### Calculated maximum zone-centre phonon frequency without LO shift and volume per atom of crystals that contain tantalum

Here we look at 11 crystals that contain tantalum. Their maximum zone-centre phonon frequency without LO shift and volume per atom were calculated in MACE with MACE-MPA-0, and the table below shows the results. The column with the mean atomic mass is derived from the formula and does not come from the calculations.

| crystal | structure | mean atomic mass (u) | max. phonon at Γ, no LO shift (cm⁻¹) | volume per atom (Å³) |
|---|---|---|---|---|
| Ta2NbCN2 | Pm | 82.5 | 566.0 | 11.679 |
| ZrTaCo4Si4 | C2/m | 62.0 | 492.5 | 12.973 |
| TaPtSi | half-Heusler | 134.7 | 236.1 | 17.622 |
| TaW3 | Cu3Au type | 183.1 | 151.2 | 17.276 |
| TaCrWN3 | P-6 | 76.5 | 584.6 | 10.190 |
| TaNbS5 | Imma | 62.0 | 414.2 | 24.987 |
| Na2TaBiO6 | P4/mmm | 53.2 | 782.6 | 13.655 |
| TaWGe4 | P4/mmm | 109.2 | 251.4 | 15.983 |
| TaNbSe5 | Cm | 95.5 | 258.1 | 34.040 |
| Ti5TaO10 | Amm2 | 36.3 | 581.4 | 11.830 |
| TaCrMo2N4 | P3m1 | 60.1 | 576.1 | 9.968 |

As for the volume per atom, the two ends of the range are marked by TaNbSe5 with 34.040 Å³ and by TaCrMo2N4 with 9.968 Å³. As a rule, though not without exceptions, the crystals whose maximum zone-centre phonon frequency without LO shift is higher are those whose volume per atom is smaller. Not every pair follows the trend. Compare Na2TaBiO6 and Ta2NbCN2: the maximum zone-centre phonon frequency without LO shift is 782.6 cm⁻¹ for Na2TaBiO6 and 566.0 cm⁻¹ for Ta2NbCN2, while the volume per atom is 13.655 Å³ and 11.679 Å³, so here the volume per atom is larger for the crystal whose maximum zone-centre phonon frequency without LO shift is higher. If we split the table into the 3 crystals that contain niobium and the remaining ones, the mean volume per atom is 23.569 Å³ for the first group and 13.687 Å³ for the second.